**Calculated values of maximum atomic spin moment and formation energy for crystals that contain rhodium**

The following table contains the calculated maximum atomic spin moment and formation energy for 13 crystals that contain rhodium. All values were obtained with PBEsol in GPAW.

| crystal | structure | max. spin moment of an atom (μB) | formation energy (eV/atom) |
|---|---|---|---|
| InFe3Rh4 | Pmmm | 3.12 | -0.063 |
| Fe3Rh3SiGe2 | P-6 | 2.61 | -0.298 |
| CoRh | CsCl type | 2.03 | 0.214 |
| Co2PtRh | P3m1 | 1.94 | 0.066 |
| CoNi3Rh | Imm2 | 1.81 | 0.036 |
| CoRh | NiAs type | 1.78 | 0.085 |
| Co13Rh3 | Cmm2 | 1.73 | 0.034 |
| Co7Rh | Amm2 | 1.72 | 0.029 |
| Co3RhRu2 | P3m1 | 1.46 | 0.156 |
| CoRh3Ru2 | P3m1 | 1.46 | 0.068 |
| CoRhRu | P3m1 | 1.35 | 0.117 |
| FeRh2S4 | C2/m | 1.00 | -0.485 |
| Al6CoPtRh4 | P4/mmm | 0.23 | -0.956 |

In this set of crystals, the formation energy varied without any apparent dependence on the maximum atomic spin moment. The maximum atomic spin moment ranged from 0.23 μB for Al6CoPtRh4 to 3.12 μB for InFe3Rh4.